This table contains 11 crystals of the WC type. Their lattice parameter a and density were computed with PET-OMAD-S in UPET 0.3.1. The column of mean atomic mass is taken from the formulae and does not depend on the calculations.

```
crystal  mean atomic mass (u)   a (Å)  density (g/cm³)
ZrS                        62  3.4108            5.929
PbSb                      164  3.3898            9.684
HfS                       105  3.3581           10.503
InSb                      118  3.2938            7.505
TiS                        40  3.2211            4.639
BP                         21  2.9832            3.356
GaN                        42  2.9325            6.994
TiTa                      114  2.9216           10.920
TiRh                       75  2.8740            8.589
CuAu                      130  2.7979           14.896
CrN                        33  2.6618            7.011
```

The largest lattice parameter a in the table is found for ZrS (3.4108 Å), the smallest for CrN (2.6618 Å). No consistent connection is found here between lattice parameter a and density. For the 3 crystals that contain sulfur, the mean lattice parameter a amounts to 3.3300 Å. For all others it is 2.9818 Å. No steady trend in the lattice parameter a is seen along the series TiS 3.2211 Å, ZrS 3.4108 Å, HfS 3.3581 Å, in which a single element moves down its group.